### Computed mean nearest-neighbour distance and minimum direct gap across crystals of space group Pnma

For 11 crystals of space group Pnma, the mean nearest-neighbour distance and minimum direct gap shown below come from calculations with rVV10, run in the unnamed plane-wave code.

```
crystal  mean nearest-neighbour distance (Å)  minimum direct gap (eV)
H4CSN2                                  1.15                     3.16
CS2                                     1.56                     2.79
Se2C                                    1.72                     1.92
MoO3                                    1.78                     2.70
HgO                                     2.08                     1.40
SnO                                     2.16                     2.13
As2Se3                                  2.50                     0.54
BiBrO                                   2.51                     2.75
Sb2Se3                                  2.72                     0.76
BiSeBr                                  2.91                     1.44
BiTeBr                                  3.07                     1.15
```

By and large, the larger the mean nearest-neighbour distance, the smaller the minimum direct gap. BiBrO and Se2C go against this tendency. BiBrO has the larger mean nearest-neighbour distance (2.51 Å against 1.72 Å), yet its minimum direct gap is larger than that of Se2C: 2.75 eV compared with 1.92 eV. As2Se3 and BiBrO have nearly the same mean nearest-neighbour distance, 2.50 Å and 2.51 Å, but clearly different minimum direct gaps: 0.54 eV and 2.75 eV.